Poisson's ratio, band gap and Young's modulus of crystals that contain mercury

Listed are 6 crystals that contain mercury with their Poisson's ratio, band gap and Young's modulus, as calculated with PBEsol in VASP.

| crystal | structure | Poisson's ratio | band gap (eV) | Young's modulus (GPa) |
|---|---|---|---|---|
| NiCu2Hg | P4/mmm | 0.3349 | 0.000 | 156 |
| Hg2Pt | P4/mmm | 0.3652 | 0.000 | 86 |
| MgHgS2 | P3m1 | 0.3741 | 0.738 | 44 |
| Cd3HgTeSe3 | P3m1 | 0.3697 | 0.000 | 38 |
| KHgTe | C2/m | 0.3527 | 0.409 | 18 |
| HgH2 | rutile | 0.2956 | 1.552 | 17 |

In most cases, the Young's modulus decreases as the band gap increases. An exception: the band gap of MgHgS2 is larger than that of Cd3HgTeSe3 (0.738 eV against 0.000 eV), whereas its Young's modulus is higher (44 GPa against 38 GPa).